The table below lists the calculated maximum gap near the Fermi level and change in volume per atom of 9 point defects in crystals that contain sulfur, obtained with PBE+D3(BJ) in VASP 6.6.1.

```
crystal    crystal structure                      defect  max. gap near the Fermi level (eV)  change in volume (%)
ReSeS                    P-1                    8.33% Cl                                 1.0                   0.5
SnS2                   Fd-3m                    12.5% Al                                 0.9                  -2.9
ZnCdSeS                  R3m                     14.3% P                                 0.8                  -0.6
MoSeS                    R3m                    8.33% Sb                                 0.6                  -0.1
Hf2TiS6                 C2/m  Bi-doped, cell of 36 atoms                                 0.5                   2.4
WMo3Se5S3               P3m1                      20% As                                 0.4                  -1.5
Sn2Se3S                P-3m1                    5.56% Cl                                 0.4                   0.4
Sn3Se4S2                P3m1  Cl-doped, cell of 36 atoms                                 0.3                  -0.3
Mo4TeS7                   Pm                      25% Re                                 0.3                  -1.0
```

The change in volume per atom spans from -2.9 % for SnS2 with 12.5% Al up to 2.4 % for Bi-doped Hf2TiS6. Knowing the change in volume per atom of a crystal here tells us little about its maximum gap near the Fermi level.